## Crystals of space group Pmc2_1 that contain boron: lattice parameter a, longitudinal speed of sound and bulk modulus

For 6 crystals of space group Pmc2_1 that contain boron we tabulate the lattice parameter a, longitudinal speed of sound and bulk modulus. These are computed results, obtained with MACE-MPA-0 using MACE.

| crystal | a (Å) | longitudinal speed of sound (km/s) | bulk modulus (GPa) |
|---|---|---|---|
| MnFeB2 | 2.8996 | 7.667 | 197.32 |
| FeMoB2 | 2.9692 | 7.425 | 251.72 |
| ScNbB2 | 3.1733 | 7.660 | 164.98 |
| AlBPN | 3.3556 | 7.649 | 109.68 |
| AlBAsN | 3.3705 | 5.982 | 94.19 |
| InBPN | 3.5321 | 5.013 | 88.87 |

There is a tendency, rather than a strict rule, for a larger lattice parameter a to accompany a lower bulk modulus. The trend does not hold for FeMoB2 and MnFeB2. Although the lattice parameter a of FeMoB2 is larger (2.9692 Å against 2.8996 Å), its bulk modulus of 251.72 GPa is higher than the 197.32 GPa of MnFeB2.